Calculated Young's modulus, maximum zone-centre phonon frequency without LO shift and bulk modulus of crystals of four elements

Calculations with PET-MAD-S 1.6 in UPET were carried out for 12 crystals of four elements, and the resulting Young's modulus, maximum zone-centre phonon frequency without LO shift and bulk modulus are tabulated below. It should be kept in mind that the mean atomic mass depends only on the formula and is not a computed result. It should be kept in mind that such calculations cannot establish whether every crystal listed can be made. Some are known only on paper.

```
crystal,structure,Young's modulus (GPa),"max. phonon at Γ, no LO shift (cm⁻¹)",bulk modulus (GPa),mean atomic mass (u)
Sr2Ag2BiAs,P-6m2,68,166,45.05,112
SrCdSbF,P4/nmm,62,243,47.86,85
MgZn5Te5S,P3m1,57,316,47.12,85
HfTiW2Mo2,Imm2,204,326,176.09,131
TiTaSi3Ge,C2,278,391,147.28,64
Y2PCl2F,Pmmm,85,407,62.58,50
GaIn3As2N2,Pmm2,99,485,89.84,74
YSc2InN4,P2/m,295,621,176.27,44
Ta2Nb2Mo2C3,C2/m,263,653,233.96,86
ZrHfN2F2,P-4m2,197,671,222.83,56
Hf2Nb2VC5,R3m,417,681,246.39,65
Zr2Pb2N3F3,Pmmm,140,795,124.78,70
```

On the whole, a higher Young's modulus is accompanied by a higher bulk modulus, though some exceptions occur. An exception to this is found in TiTaSi3Ge and ZrHfN2F2. The Young's modulus of TiTaSi3Ge is higher (278 GPa against 197 GPa), yet its bulk modulus is lower, at 147.28 GPa compared with 222.83 GPa. The highest Young's modulus in the table is found for Hf2Nb2VC5, at 417 GPa, and the lowest Young's modulus for MgZn5Te5S, at 57 GPa. The 3 crystals that contain hafnium have a mean Young's modulus of 273 GPa, whereas the mean for the others is 150 GPa.